**Calculated lattice parameter a and elastic constant C44 of crystals of the Cu3Au type**

The table below gives the lattice parameter a and elastic constant C44 of 16 crystals of the Cu3Au type. All values were obtained from PW91 calculations carried out in SIESTA.

```
crystal   a (Å)  C44 (GPa)
TaIr3    3.9236     247.98
TaCo3    3.6298     175.93
TaRu3    3.9065     173.72
Mn3Si    3.5966     135.00
LiPt3    3.8803     102.20
NiCu3    3.5840      97.72
ZnPt3    3.9315      89.53
Cu3Pd    3.7084      77.77
AgPt3    4.0031      77.23
Cu3Pt    3.7266      73.36
Pt3Pb    4.1501      57.40
TaAg3    4.1569      53.87
Ti3Au    4.0737      28.57
YIn3     4.6540      24.51
LuIn3    4.6122      22.46
ScIn3    4.5421      19.76
```

A higher elastic constant C44 is, on the whole, accompanied by a smaller lattice parameter a. The comparison of TaIr3 with NiCu3 runs counter to this trend. Although TaIr3 has the higher elastic constant C44 of the two (247.98 GPa against 97.72 GPa), its lattice parameter a is larger (3.9236 Å against 3.5840 Å).